This table contains calculated surface energy, band gap and ionisation energy for 9 films that contain zinc. Method: PBE. Code: GPAW 26.7.0.

```
crystal	crystal structure	film	surface energy (J/m²)	band gap (eV)	ionisation energy (eV)
ZnCdHgTe3(010)	Imm2	6.9 Å	0.201	1.2	5.1
ZnP2(001)	P2_1/c	11.2 Å	0.677	0.3	5.1
ZnHgSeS(11-20)	R3m	6.2 Å	0.258	1.3	5.7
ZnS(110)	zinc blende	7.7 Å	0.414	2.4	6.1
ZnHgTeSe(11-20)	R3m	6.6 Å	0.117	1.2	5.3
ZnO(001)	rock salt	13.0 Å	0.620	0.7	5.2
Zn6Se5S(010)	Cm	18.1 Å	0.320	1.6	5.7
Zn2CdO3(11-20)	P3m1	10.1 Å	0.646	0.8	5.8
ZnCl2(110)	I-42d	8.3 Å	0.213	3.7	7.7
```

Crystals with a larger band gap tend to have a higher ionisation energy. Counter to this, ZnCdHgTe3(010) combines a larger band gap than ZnO(001) (1.2 eV against 0.7 eV) with a lower ionisation energy (5.1 eV against 5.2 eV).